**Computed formation energy, band gap and volume per atom for crystals that contain barium**

For 14 crystals that contain barium we calculated the formation energy, band gap and volume per atom with PBEsol, using Quantum ESPRESSO. The results are collected in the table below. The mean atomic mass in the table is not a calculated result. It follows directly from the formula.

\begin{tabular}{lrrrrr}
\hline
crystal & structure & formation energy (eV/atom) & band gap (eV) & volume per atom (Å³) & mean atomic mass (u) \\
\hline
Ba3NaN & P6\_3/mmc & -0.36 & 0.0 & 41.276 & 89.8 \\
BaBi3 & Cu3Au type & -0.52 & 0.0 & 32.587 & 191.1 \\
Ba2Si3Ge & Imm2 & -0.43 & 0.0 & 25.272 & 71.9 \\
Ba2ZrTiS6 & P-3m1 & -1.79 & 0.0 & 23.328 & 60.6 \\
BaSrAl8 & Cmmm & -0.24 & 0.0 & 22.303 & 44.1 \\
Ba2PbO4 & I4/mmm & -2.08 & 1.4 & 17.546 & 78.0 \\
BaBiO3 & Fm-3m & -1.83 & 0.0 & 16.627 & 78.9 \\
Ba2WMoO8 & I-4 & -2.64 & 4.2 & 16.515 & 56.9 \\
Ba3SiO5 & I4/mcm & -2.98 & 3.5 & 16.419 & 57.8 \\
BaCaF4 & R-3m & -3.87 & 6.4 & 16.376 & 42.2 \\
BaCuF3 & cubic perovskite & -2.50 & 0.0 & 14.767 & 51.6 \\
BaMgF4 & R-3m & -3.50 & 5.3 & 14.743 & 39.6 \\
BaZr3Pb2O9 & Amm2 & -2.83 & 3.2 & 14.532 & 64.6 \\
BaTa2PbO6 & P4/mmm & -2.55 & 0.0 & 13.373 & 80.2 \\
\hline
\end{tabular}

Of the crystals listed, BaSrAl8 has the highest formation energy (-0.24 eV/atom) and BaCaF4 has the lowest formation energy (-3.87 eV/atom). The table shows an inverse tendency between band gap and formation energy. A larger band gap mostly comes with a lower formation energy.

A counterexample: Ba2PbO4 (band gap 1.4 eV, formation energy -2.08 eV/atom) and BaTa2PbO6 (band gap 0.0 eV, formation energy -2.55 eV/atom). The band gap of Ba2PbO4 is larger, yet its formation energy is higher. Splitting the table by whether the crystals contain fluorine gives a mean formation energy of -3.29 eV/atom for those 3 crystals and -1.66 eV/atom for the rest.